For 7 crystals of space group P-4m2 that contain nitrogen, Quantum ESPRESSO 7.5 calculations at the WC level give the lattice parameter c and band gap shown below. Mean atomic masses are fixed by the formulas and need no calculation.

```
crystal  mean atomic mass (u)  c (Å)  band gap (eV)
GaAlN2                  31.18   4.43           2.70
B2PN                    16.65   4.14           0.33
GaInN2                  53.14   4.78           0.22
GaSbN2                  54.87   5.21           0.00
B2AsN                   27.64   4.28           0.00
B2SbN                   39.35   6.41           0.00
TiAlN2                  25.72   4.49           0.00
```

- The largest lattice parameter c belongs to B2SbN (6.41 Å), the smallest to B2PN (4.14 Å).
- Crystals with a higher mean atomic mass mostly have a larger lattice parameter c as well.
- Compare GaAlN2 with TiAlN2. With 31.18 u, GaAlN2 has the higher mean atomic mass (against 25.72 u), yet its lattice parameter c of 4.43 Å is smaller than the 4.49 Å of TiAlN2.
- Replacing one element by its heavier group neighbours raises the lattice parameter c each time: B2PN 4.14 Å, B2AsN 4.28 Å, B2SbN 6.41 Å.